Below are the density of states near the Fermi level and work function of 18 films with (001) faces. None of these numbers comes from experiment. They were all calculated in SIESTA 5.4.2 at the vdW-DF-C09 level. Keep in mind where the structures come from. They were relaxed earlier with PBEsol.

| crystal | crystal structure | film | DOS within 0.2 eV of the Fermi level (states/eV per atom) | work function (eV) |
|---|---|---|---|---|
| Pt4SiGe2Sn(001) | – | 11 Å, Sn at the surface | 0.254 | 4.3 |
| HfGa2(001) | I4_1/amd | 18.9 Å | 0.303 | 3.9 |
| NiSi(001) | P2_13 | 8.9 Å | 0.312 | 4.8 |
| PdSb2(001) | Pa-3 | 12.9 Å | 0.320 | 4.5 |
| NbB(001) | Cmcm | 6.3 Å | 0.338 | 3.5 |
| MnO(001) | rock salt | 4.3 Å | 0.363 | 3.0 |
| Mg2AgHg3(001) | – | 14 Å, Ag at the surface | 0.374 | 3.9 |
| Pt2SiGe(001) | – | 11 Å, Si at the surface | 0.383 | 4.7 |
| TiN(001) | rock salt | 18.9 Å | 0.393 | 2.9 |
| RuO2(001) | rutile | 7.7 Å | 0.480 | 4.3 |
| NbS2(001) | rutile | 8.2 Å | 0.547 | 4.6 |
| TiSi2(001) | Fddd | 10.6 Å | 0.578 | 3.6 |
| MnB(001) | Pnma | 6.1 Å | 0.790 | 4.8 |
| FeNi(001) | C2/m | 12.8 Å | 0.900 | 3.9 |
| FeMoSi2(001) | P2_1 | 4.7 Å | 0.902 | 3.9 |
| Fe(001) | fcc | 10.2 Å | 1.280 | 4.7 |
| NiAu(001) | C2/m | 8.6 Å | 1.313 | 5.1 |
| Co4Ru(001) | C2/m | 10.5 Å | 1.559 | 4.2 |

Start with the extremes. NiAu(001) has the largest work function in the table, at 5.1 eV. TiN(001) has the smallest, at 2.9 eV. In this table, knowing the density of states near the Fermi level of a crystal tells you little about its work function. The two are not clearly linked. In this table, 3 crystals contain nickel. Their mean work function is 4.6 eV. The remaining crystals average 4.1 eV.